Calculations with HLE17 in VASP supplied the band gaps shown here for 9 crystals that contain gallium. Before the calculations, each structure was relaxed with r2SCAN. Values of mean atomic mass follow from the formula alone.

| crystal | structure | mean atomic mass (u) | band gap (eV) |
|---|---|---|---|
| Ga2InSbAs2 | P3m1 | 87.6 | 0.000 |
| TaGaPt | half-Heusler | 148.6 | 0.421 |
| GaAs | wurtzite | 72.3 | 0.553 |
| Ga2AsP | Cm | 61.3 | 1.286 |
| AgGaS2 | I-42d | 60.4 | 2.072 |
| GaP | zinc blende | 50.3 | 2.168 |
| Mg2GaAgSe4 | I-42m | 67.8 | 2.318 |
| GaN | wurtzite | 41.9 | 2.422 |
| K2GaInS4 | I-4 | 48.9 | 2.885 |

Sorting by mean atomic mass shows a tendency: the higher the mean atomic mass, the smaller the band gap, with some departures. Consider Mg2GaAgSe4 and AgGaS2. Although the mean atomic mass of Mg2GaAgSe4 is higher (67.8 u against 60.4 u), its band gap is larger: 2.318 eV against 2.072 eV. Values of band gap range from 0.000 eV for Ga2InSbAs2 up to 2.885 eV for K2GaInS4.